The table lists net spin moments per atom for 17 crystals that contain silicon, calculated at the PBE level with GPAW. Mean atomic masses derive from the chemical formulas, not from the calculations.

| crystal | structure | net moment per atom (μB) | mean atomic mass (u) |
|---|---|---|---|
| NbCrSiC | P4/mmm | 0.43 | 46.2 |
| CoCu2SiO4 | I-42m | 0.38 | 34.8 |
| V2GaAg4Si | R-3m | 0.59 | 78.9 |
| CeAu4Si2 | Cmmm | 0.10 | 140.6 |
| CoSi | Pnma | 0.14 | 43.5 |
| Zn2FeRu3Si2 | I4mm | 0.28 | 68.2 |
| Co2Si | Pnma | 0.19 | 48.7 |
| Mn2SiGe | P2_1 | 0.50 | 52.6 |
| Co8SiGe3 | P-6m2 | 0.01 | 59.8 |
| CrSi2 | fluorite | 0.88 | 36.1 |
| Ni2SiO4 | spinel | 0.57 | 29.9 |
| VCo2MoSi2 | P-4m2 | 0.17 | 53.5 |
| Mn2Ir2SiSn | Pmn2_1 | 1.24 | 106.9 |
| Fe6SiGe | P4/mmm | 1.58 | 54.5 |
| CoCu2SiS4 | I-42m | 0.37 | 42.8 |
| Co2SiO4 | spinel | 0.86 | 30.0 |
| Ti3Co3SiGe2 | P-62m | 0.09 | 54.9 |

The mean atomic mass appears unrelated to the net spin moment per atom within this set. Averaged over the 8 crystals that contain cobalt, the net spin moment per atom is 0.28 μB. The remaining crystals average 0.69 μB. Calculations of this kind cannot confirm that every crystal here can be made. Some exist only on paper.